## Distance to the site's neighbours and change in volume per atom across point defects in crystals that contain boron

The table lists distance to the site's neighbours and change in volume per atom for 12 point defects in crystals that contain boron. All values were calculated with PET-OMat-S in UPET 0.3.1.

| crystal | crystal structure | defect | mean distance to neighbours (Å) | change in volume (%) |
|---|---|---|---|---|
| HfB2 | P6/mmm | 25% Pb | 2.6421 | 7.464 |
| NiB | Cmcm | 25% Cu | 2.2083 | 3.068 |
| WB | I4_1/amd | 6.25% P | 2.1032 | 2.065 |
| ScBO3 | R-3c | 16.7% N | 1.4405 | 1.797 |
| BN | wurtzite | 6.25% C | 1.5790 | 1.105 |
| In2B3N5 | Imm2 | 10% C | 1.7054 | 0.897 |
| FeCoB2 | Pmn2_1 | 12.5% Al | 2.2402 | 0.682 |
| YFe3B4O12 | R32 | 8.33% N | 1.4232 | 0.486 |
| Re7B3 | P6_3mc | 3.57% W | 2.2727 | 0.224 |
| CoB | Pnma | Ni-doped, cell of 32 atoms | 2.1393 | 0.132 |
| YB6 | Pm-3m | 12.5% Er | 3.0078 | -0.115 |
| B5As2P3 | Imm2 | 16.7% S | 2.0200 | -0.146 |

At the top for change in volume per atom stands HfB2 with 25% Pb, with 7.464 %. At the bottom stands B5As2P3 with 16.7% S, with -0.146 %. The change in volume per atom does not follow the distance to the site's neighbours in any clear way.